## Minimum direct gaps across crystals of space group P6_3/mmc

Below you'll find 7 crystals of space group P6_3/mmc with their minimum direct gaps. These are calculated values. The method was LDA, run in FLEUR MaX-R8.1. I took structures that had already been relaxed with r2SCAN. The mean atomic mass is simply taken from the composition.

```
crystal	minimum direct gap (eV)	mean atomic mass (u)
ScTlS2	1.55	78.4
AgCl	1.09	71.7
AlAgS2	1.67	49.7
Li3Sb	1.78	35.6
LiYO2	3.30	32.0
Li2S	3.42	15.3
Li3P	2.05	12.9
```

Li2S has the largest minimum direct gap in the table, at 3.42 eV. AgCl has the smallest, at 1.09 eV. Crystals with a larger minimum direct gap mostly have a lower mean atomic mass. It is a tendency, not a strict rule. Compare ScTlS2 with AgCl. ScTlS2 has the larger minimum direct gap of the two, 1.55 eV against 1.09 eV. Its mean atomic mass is still higher, 78.4 u against 71.7 u. Averaged over the 4 crystals that contain lithium, the minimum direct gap is 2.64 eV. For the rest it is 1.44 eV.